## Computed Fermi velocity and net spin moment per atom across crystals that contain platinum

This table contains 11 crystals that contain platinum and their Fermi velocity and net spin moment per atom, each calculated with WC in FLEUR. The crystal structures had been relaxed beforehand with PBEsol.

| crystal | mean Fermi velocity (×10⁵ m/s) | net moment per atom (μB) |
|---|---|---|
| CoNi2Pt (Pmmm) | 2.610 | 0.8 |
| AlCoNiPt (Pmmm) | 2.362 | 0.4 |
| Ni2PdPt (R3m) | 2.791 | 0.5 |
| Co2PdPt (Pmmm) | 3.138 | 1.1 |
| Mn2PdPt (C2/m) | 3.463 | 2.0 |
| Fe2NiPt (Pmmm) | 4.113 | 1.6 |
| Ni2PdPt (C2/m) | 2.593 | 0.5 |
| CoNiCuPt (Pmmm) | 2.359 | 0.7 |
| LiFePt2 (P4/mmm) | 3.620 | 1.0 |
| MnFeCoPt (Pmmm) | 2.580 | 1.0 |
| Ni3Pt (Cu3Au type) | 2.567 | 0.6 |

Mn2PdPt shows the largest net spin moment per atom, 2.0 μB, while AlCoNiPt shows the smallest net spin moment per atom, 0.4 μB. The net spin moment per atom and the Fermi velocity generally rise together across the table. MnFeCoPt and Ni2PdPt (R3m) run against this tendency: MnFeCoPt has the larger net spin moment per atom (1.0 μB against 0.5 μB), yet its Fermi velocity is lower (2.580 ×10⁵ m/s against 2.791 ×10⁵ m/s). One more deviation occurs between CoNiCuPt and Ni2PdPt (C2/m). Despite the larger net spin moment per atom of CoNiCuPt (0.7 μB, compared with 0.5 μB for Ni2PdPt (C2/m)), its Fermi velocity is lower: 2.359 ×10⁵ m/s against 2.593 ×10⁵ m/s. For the 7 crystals that contain nickel, the mean net spin moment per atom is 0.7 μB. For the remaining crystals it is 1.3 μB.